## Calculated density and volume per atom for crystals of space group Pm-3n

For 11 crystals of space group Pm-3n, the density and volume per atom were calculated with PBE using VASP 6.6.1, and the results are collected in the table.

| crystal | density (g/cm³) | volume per atom (Å³) |
|---|---|---|
| SnO3 | 7.35 | 9.4 |
| SnF3 | 6.47 | 11.3 |
| Zn3O | 6.41 | 13.7 |
| Si | 3.15 | 14.8 |
| LiS3 | 2.72 | 15.7 |
| Ti3Pt | 8.89 | 15.8 |
| Ti | 4.55 | 17.5 |
| Ta | 16.03 | 18.7 |
| Zr3Nb | 7.00 | 21.7 |
| Sn3C | 6.64 | 23.0 |
| SiTe3 | 6.41 | 26.6 |

In this set, the density was highest for Ta, with 16.03 g/cm³, and lowest for LiS3, with 2.72 g/cm³. In this table, the volume per atom and the density showed no clear relation. Densities followed from a simple relation. The mean atomic mass in u was divided by the volume per atom in Å³, and the result was multiplied by 1.6605 to express it in g/cm³. With a volume per atom of 15.7 Å³ for LiS3 and 15.8 Å³ for Ti3Pt, the two crystals were close in volume per atom, yet their density came out clearly apart, at 2.72 g/cm³ and 8.89 g/cm³.

As is usual for PBE, the calculated volumes tended to be a little too large and the densities a little too low.